## Calculated formation energy, net spin moment per atom and lattice parameter a of crystals of the Cu3Au type

Using GPAW 26.7.0 at the PBEsol level, we calculated the formation energy, net spin moment per atom and lattice parameter a of 8 crystals of the Cu3Au type. The results are tabulated below.

```
crystal  formation energy (eV/atom)  net moment per atom (μB)  a (Å)
Co3Ag                        0.3528                       1.3  3.640
Fe3Ag                        0.3439                       1.9  3.705
FeCu3                        0.2329                       0.7  3.594
Fe3Sb                        0.1150                       1.8  3.768
NiIr3                        0.1065                       0.4  3.763
Ni3Cu                        0.0400                       0.4  3.491
FeNi3                       -0.0832                       1.2  3.495
AlNi3                       -0.4418                       0.2  3.523
```

Sorting the table by net spin moment per atom shows the formation energy generally increasing as well, with some exceptions. Compare FeNi3 with NiIr3: the former has the larger net spin moment per atom, at 1.2 μB against 0.4 μB, but its formation energy of -0.0832 eV/atom is lower than the 0.1065 eV/atom of NiIr3.